### Films that contain nickel compared by maximum atomic spin moment and density of states near the Fermi level

For 11 films that contain nickel we calculated the maximum atomic spin moment and density of states near the Fermi level with PBEsol, running FLEUR, and the results are summarised below. The crystal structures had been relaxed beforehand with PBE.

<table>
<tr><th>crystal</th><th>crystal structure</th><th>film</th><th>max. spin moment of an atom (μB)</th><th>DOS within 0.2 eV of the Fermi level (states/eV per atom)</th></tr>
<tr><td>Ni3Pd2(100)</td><td>C2/m</td><td>7.4 Å</td><td>0.9</td><td>1.77</td></tr>
<tr><td>Fe2Ni(110)</td><td>I4/mmm</td><td>8.8 Å</td><td>2.9</td><td>1.04</td></tr>
<tr><td>MnNi(110)</td><td>CsCl type</td><td>8.3 Å</td><td>3.6</td><td>0.63</td></tr>
<tr><td>MnNi3Pt(100)</td><td>–</td><td>8 Å, Mn at the surface</td><td>3.8</td><td>1.20</td></tr>
<tr><td>Ni2Pt(100)</td><td>Immm</td><td>5.3 Å</td><td>0.9</td><td>1.95</td></tr>
<tr><td>NiPt(110)</td><td>–</td><td>8 Å, Pt at the surface</td><td>0.8</td><td>1.68</td></tr>
<tr><td>Fe2Ni2Pt(100)</td><td>–</td><td>7 Å, Pt at the surface</td><td>2.9</td><td>1.11</td></tr>
<tr><td>FeNi(101)</td><td>P4/mmm</td><td>8.2 Å</td><td>2.8</td><td>0.92</td></tr>
<tr><td>FeNi6(100)</td><td>C2/m</td><td>4.1 Å</td><td>2.8</td><td>1.54</td></tr>
<tr><td>AlCo2Ni(100)</td><td>I4/mmm</td><td>7.1 Å</td><td>1.5</td><td>1.37</td></tr>
<tr><td>Ni3Pt2(100)</td><td>–</td><td>8 Å, Pt at the surface</td><td>0.9</td><td>1.70</td></tr>
</table>

On the whole, the maximum atomic spin moment is smaller where the density of states near the Fermi level is higher. Compare MnNi3Pt(100) and FeNi(101): 1.20 states/eV per atom against 0.92 states/eV per atom for the density of states near the Fermi level, but 3.8 μB against 2.8 μB for the maximum atomic spin moment, so the maximum atomic spin moment of MnNi3Pt(100) is larger despite its higher density of states near the Fermi level.